Data set: mean nearest-neighbour distance and lattice parameter c of crystals of the WC type

This table lists the mean nearest-neighbour distance and lattice parameter c of 11 crystals of the WC type. We calculate all values with PBE in VASP 6.6.1.

```
crystal	mean nearest-neighbour distance (Å)	c (Å)
InSb	3.395	5.55
SnTe	3.228	4.17
InHg	3.214	4.93
ZrHf	3.163	5.12
TiV	2.785	4.61
PdIr	2.744	4.55
TaAs	2.632	3.49
YN	2.465	3.05
ScN	2.287	2.83
TiO	2.162	2.84
AlN	2.085	2.58
```

The table's largest mean nearest-neighbour distance belongs to InSb (3.395 Å), its smallest to AlN (2.085 Å). A larger mean nearest-neighbour distance generally goes with a larger lattice parameter c in this table. SnTe breaks the pattern relative to ZrHf. Its mean nearest-neighbour distance is larger (3.228 Å against 3.163 Å), while its lattice parameter c is smaller (4.17 Å against 5.12 Å).